Crystals that contain cobalt: mean nearest-neighbour distance, maximum zone-centre phonon frequency without LO shift and Young's modulus from calculation

This table reports the mean nearest-neighbour distance, maximum zone-centre phonon frequency without LO shift and Young's modulus of 9 crystals that contain cobalt, calculated with SevenNet-0 using SevenNet 0.13.0.

```
crystal	structure	mean nearest-neighbour distance (Å)	max. phonon at Γ, no LO shift (cm⁻¹)	Young's modulus (GPa)
Co2PdSi6	P-3m1	2.30	410	58.03
HfCo2Si4Ge	Pm	2.34	435	96.98
Hf3Co4Ni2Si6	F222	2.37	485	130.34
Ga3CoCu	P3m1	2.43	231	73.45
CoNi2Cu	Pmm2	2.45	246	159.79
CoRuSi2	P4/mmm	2.45	369	121.79
Co2Ni3Cu3	P4mm	2.48	254	136.96
Co2CuRu	C2/m	2.52	248	97.70
CoIr3Ru2	Amm2	2.65	195	167.45
```

At the upper end of the range of Young's modulus lies CoIr3Ru2 with 167.45 GPa, and at the lower end Co2PdSi6 with 58.03 GPa. In most cases, a larger mean nearest-neighbour distance goes together with a higher Young's modulus. This does not hold for Co2CuRu compared with CoNi2Cu. With a larger mean nearest-neighbour distance, 2.52 Å versus 2.45 Å, Co2CuRu nonetheless has a lower Young's modulus, 97.70 GPa versus 159.79 GPa.